Change in volume per atom and substitution energy of point defects in crystals that contain aluminium

The table below lists the change in volume per atom and substitution energy of 14 point defects in crystals that contain aluminium, calculated with PBEsol in VASP 6.6.1.

| crystal | crystal structure | defect | change in volume (%) | substitution energy (eV) |
|---|---|---|---|---|
| Al7GaN8 | Cmmm | Pb-doped, cell of 32 atoms | 6.32 | 8.77 |
| AlGaAg2O4 | P-3m1 | Sn-doped, cell of 32 atoms | 3.69 | 1.97 |
| Al2Ru | Fddd | Hg-doped, cell of 24 atoms | 2.08 | 2.46 |
| Sr3AlO4F | I4/mcm | K-doped, cell of 36 atoms | 1.60 | 3.84 |
| AlBN2 | P3m1 | Ge-doped, −1% biaxial strain in the (0001) plane, cell of 36 atoms | 1.31 | 3.31 |
| TiAl | P4/mmm | In-doped, cell of 32 atoms | 1.02 | 0.44 |
| Al5Cu | Cmmm | Au-doped, cell of 36 atoms | 1.00 | -0.45 |
| Al2O3 | R-3c | Ga-doped, cell of 40 atoms | 0.85 | 3.09 |
| GaAlP2 | R3m | Te-doped, +4.5% biaxial strain in the (0001) plane, cell of 28 atoms | 0.40 | 0.91 |
| TiAl2 | I4_1/amd | Nb-doped, cell of 24 atoms | 0.25 | 0.26 |
| NbAl3 | I4/mmm | Ge-doped, cell of 36 atoms | -0.18 | 0.44 |
| Al3Ga2P5 | Imm2 | Zn-doped, cell of 30 atoms | -0.25 | 1.07 |
| AlGa2In3Sb6 | P3m1 | Mg-doped, cell of 36 atoms | -0.39 | 0.01 |
| Al4SbAs2P | R3m | Ge-doped, cell of 32 atoms | -1.70 | 0.27 |

A higher substitution energy mostly went together with a larger change in volume per atom. The trend did not hold for Zn-doped Al3Ga2P5 compared with Au-doped Al5Cu. Although Zn-doped Al3Ga2P5 had the higher substitution energy (1.07 eV versus -0.45 eV), its change in volume per atom (-0.25 %) was smaller than that of Au-doped Al5Cu (1.00 %). The substitution energy was highest for Pb-doped Al7GaN8 (8.77 eV) and lowest for Au-doped Al5Cu (-0.45 eV). Defect energies were computed for neutral defects, with atoms exchanged against the pure elements.